I calculated the volume per atom, minimum direct gap and effective hole mass of 9 crystals of three elements with PBEsol+U, using SIESTA, and collected the results in the table below.

```
crystal   structure  volume per atom (Å³)  minimum direct gap (eV)  hole mass (mₑ)
MgWO4          Cmcm                  13.3                      4.6            1.46
MgMoO4         Cmcm                  13.2                      3.8            1.40
NaReO4       I4_1/a                  13.6                      3.5            2.87
MgTiO3          R3m                  11.7                      3.1            1.45
Li6CdO4    P4_2/nmc                  10.0                      2.7            1.65
NaCoO2         R-3m                   9.4                      2.4            3.17
CaCo2S4      spinel                  18.3                      1.5            2.34
Ta2MoO8        Cmm2                  13.8                      1.4            2.29
CaCo2Se4     spinel                  21.6                      1.3            1.34
```

In this table NaCoO2 reaches the largest effective hole mass, 3.17 mₑ, while CaCo2Se4 has the smallest effective hole mass, 1.34 mₑ. The volume per atom and the effective hole mass do not follow each other in any clear way here. For the 3 crystals that contain magnesium, the effective hole mass averages 1.44 mₑ, against 2.28 mₑ for the remaining ones.